# Computed work function, mean nearest-neighbour distance and surface energy across films with (010) faces

The work function, mean nearest-neighbour distance and surface energy of 11 films with (010) faces follow, all computed in VASP with PBEsol.

| crystal | crystal structure | film | work function (eV) | mean nearest-neighbour distance (Å) | surface energy (J/m²) |
|---|---|---|---|---|---|
| WMoO4(010) | Cmmm | 3.5 Å | 5.6 | 1.9543 | 1.5 |
| Ag2PdO2(010) | Immm | 6.7 Å | 5.1 | 2.1185 | 0.9 |
| RhWS2O2(010) | Cmmm | 4.0 Å | 6.0 | 2.1191 | 1.5 |
| NiPdSi2(010) | Pmn2_1 | 5.4 Å | 5.0 | 2.3274 | 1.9 |
| Al3Ni(010) | Pnma | 7.3 Å | 3.7 | 2.3766 | 1.7 |
| Ti2SiGe(010) | P-6m2 | 3.5 Å | 4.5 | 2.4791 | 1.6 |
| PtTeSe(010) | P2_1/m | 9.8 Å | 5.0 | 2.4999 | 1.0 |
| TaNbW2Si8(010) | Cmm2 | 8.0 Å | 4.3 | 2.5305 | 2.4 |
| InPt4Sb(010) | C2/m | 5.9 Å | 4.9 | 2.6195 | 1.5 |
| NbW(010) | Cmme | 4.5 Å | 4.6 | 2.6538 | 3.0 |
| Lu3NiPt2Bi3(010) | Imm2 | 20.6 Å | 3.8 | 2.7437 | 1.2 |

Of all entries, Lu3NiPt2Bi3(010) has the largest mean nearest-neighbour distance, 2.7437 Å, and WMoO4(010) the smallest, 1.9543 Å. Across the table, mean nearest-neighbour distances and work functions mostly move in opposite directions. Not every pair follows the rule. The mean nearest-neighbour distance of InPt4Sb(010) is larger than that of Al3Ni(010), 2.6195 Å against 2.3766 Å, yet its work function, 4.9 eV, is larger than that of Al3Ni(010), 3.7 eV.